# Electron affinity, band gap and ionisation energy across films that contain oxygen

Below are electron affinity, band gap and ionisation energy of 7 films that contain oxygen, calculated with optB88-vdW using CP2K 2026.2. All structures had been relaxed with r2SCAN before these runs.

```
crystal         crystal structure    film  electron affinity (eV)  band gap (eV)  ionisation energy (eV)
GaCuO2(11-20)                R-3m   5.9 Å                   4.420            0.6                    5.03
Cs2O(11-20)                  R-3m  10.3 Å                   1.809            0.7                    2.53
SrBi2O6(11-20)              P-31m  11.2 Å                   6.431            0.8                    7.23
NaSbO3(11-20)                 R-3   8.0 Å                   5.225            1.9                    7.16
HfTiO4(100)                 I-4m2   5.8 Å                   4.351            2.5                    6.89
HfO2(001)                    Pbca  10.1 Å                   3.906            3.7                    7.60
NaReO4(001)                I4_1/a   5.8 Å                   4.561            3.8                    8.32
```

Crystals with a higher ionisation energy mostly have a larger band gap too. An exception: SrBi2O6(11-20) has a higher ionisation energy than HfTiO4(100) (7.23 eV, 6.89 eV), and still its band gap is smaller (0.8 eV, 2.5 eV). NaReO4(001) tops the table in band gap with 3.8 eV, while GaCuO2(11-20) sits at the bottom with 0.6 eV.